### Densities of states near the Fermi level of crystals that contain nickel

This memo covers 10 crystals that contain nickel. Their densities of states near the Fermi level come from PBEsol calculations run in the unnamed plane-wave code and are given in the table that follows. Do not count the mean atomic mass among the computed results. It is fixed by the formula.

```
crystal,structure,mean atomic mass (u),DOS within 0.2 eV of the Fermi level (states/eV per atom)
CaNiBN,P4/nmm,31,0.15
Al4Ni3Cu,Cmmm,43,0.32
CaNi2P2,I4/mmm,44,0.43
Ni3RuSi4,Pm,49,0.22
Ni2SiGe,P2_1,55,0.36
In2NiCl4,I4/mmm,61,0.24
Ti4NiRh5,P4/mmm,76,0.99
Ni4BiAs3,Imm2,84,0.43
Ni2CuAgSn4,P2/m,95,0.41
La2NiSiTe6,P4/mmm,113,0.55
```

Of the crystals listed, Ti4NiRh5 has the highest density of states near the Fermi level (0.99 states/eV per atom) and CaNiBN has the lowest density of states near the Fermi level (0.15 states/eV per atom). The table shows a positive tendency between mean atomic mass and density of states near the Fermi level. A higher mean atomic mass mostly comes with a higher density of states near the Fermi level. When In2NiCl4 and CaNi2P2 are compared, the tendency is reversed: In2NiCl4 has the higher mean atomic mass, 61 u against 44 u, yet its density of states near the Fermi level is lower, 0.24 states/eV per atom against 0.43 states/eV per atom. Keep in mind that these calculations say nothing about whether every crystal listed can actually be made. Some are known only on paper.